Here we have calculated the mean nearest-neighbour distance and work function for 7 films that contain nickel, using r2SCAN as the method and VASP 6.6.1 as the program, and collected the results in a table.

```
crystal         crystal structure    film  mean nearest-neighbour distance (Å)  work function (eV)
NiSi(010)                    Pmmn   8.1 Å                               2.2958                 4.9
TiNi3(0001)              P6_3/mmc   6.2 Å                               2.4779                 5.0
Al3NiCu(11-20)              P-3m1   8.1 Å                               2.4074                 4.8
Al3NiPt(11-20)               P3m1   8.2 Å                               2.4492                 4.8
Al2NiRh(110)               P4/mmm   6.2 Å                               2.4776                 4.8
NiRuSiGe(010)              Pmn2_1  16.5 Å                               2.3574                 4.5
HfNiSn(110)          half-Heusler   6.5 Å                               2.5674                 4.4
```

The work function and the mean nearest-neighbour distance do not seem to follow each other in any clear way for the crystals listed. If we sort the table by work function, TiNi3(0001) comes out on top with 5.0 eV, and HfNiSn(110) sits at the bottom with 4.4 eV.